**Calculated maximum atomic spin moments of crystals of four elements**

The table below lists the maximum atomic spin moments of 8 crystals of four elements, calculated with r2SCAN in VASP. The atomic positions and cell parameters were fixed at the result of a preceding relaxation with PBEsol. The column for mean atomic mass is computed from the formula of each crystal and is independent of the method used.

```
crystal            max. spin moment of an atom (μB)  mean atomic mass (u)
LiVCuO4 (Imma)                                0.652                  26.5
HfTi2VO8 (P-1)                                0.966                  37.8
VAlFeCo (F-43m)                               0.814                  48.2
Ba2CoWO6 (Fm-3m)                              2.695                  61.3
CrWCN (I-4m2)                                 2.677                  65.5
GdZnPO (R-3m)                                 6.750                  67.4
CoCuIr4O8 (F-43m)                             2.561                  72.8
FeNiPtIr (P2/m)                               3.230                 125.5
```

- Of the crystals in the table, GdZnPO has the largest maximum atomic spin moment at 6.750 μB, and LiVCuO4 the smallest at 0.652 μB.
- There is a general tendency for the maximum atomic spin moment to be larger in crystals with a higher mean atomic mass.
- Not every pair follows the trend, however. CoCuIr4O8 has a higher mean atomic mass than Ba2CoWO6, with 72.8 u compared with 61.3 u, but its maximum atomic spin moment of 2.561 μB is smaller than the 2.695 μB of Ba2CoWO6.
- The 3 crystals that contain vanadium have a mean maximum atomic spin moment of 0.811 μB, compared with 3.583 μB for the remaining ones.